# Computed densities of states near the Fermi level across crystals of four elements

For 19 crystals of four elements we calculated the densities of states near the Fermi level with rSCAN in VASP, and the results are in the table below. The crystal structures had been relaxed with PBE before these calculations. Unlike the other columns, the mean atomic mass needs no calculation beyond the formula.

```
crystal     structure  DOS within 0.2 eV of the Fermi level (states/eV per atom)  mean atomic mass (u)
Ba2NbBiO6      P4/mmm                                                       0.11                    67
BaSrAl7Ge        P4mm                                                       0.30                    49
PtIr2RuSi4         Pm                                                       0.31                    99
Sc2TiAlO6      P4/mmm                                                       0.33                    26
Ba2TiMoO6       Fm-3m                                                       0.36                    51
Ta2W2C3N         Fmm2                                                       0.37                    97
ZrHf2Ti2N5     I4/mmm                                                       0.37                    61
ZrHfTi3N5        Imm2                                                       0.37                    48
CrInCN         P4/mmm                                                       0.38                    48
ZnAl2GeC         P3m1                                                       0.39                    41
Li2ScTaIr4       R-3m                                                       0.42                   126
MgTiOs2C4        P4mm                                                       0.44                    63
LaFe2SbO6          R3                                                       0.48                    47
LaCrSbO        P4/nmm                                                       0.49                    82
Ni3SnPbS2        R-3m                                                       0.50                    81
TaNbCN           P3m1                                                       0.51                    75
Ti2V2CN3         Pmm2                                                       0.53                    31
Ti2Mo2CN3        Pmm2                                                       0.55                    43
Mn6Ga2CN       P4/mmm                                                       0.55                    50
```

If we split the table, the 3 crystals that contain barium average 0.26 states/eV per atom in density of states near the Fermi level, and the remaining ones 0.44 states/eV per atom. We see no clear connection between the mean atomic mass and the density of states near the Fermi level here.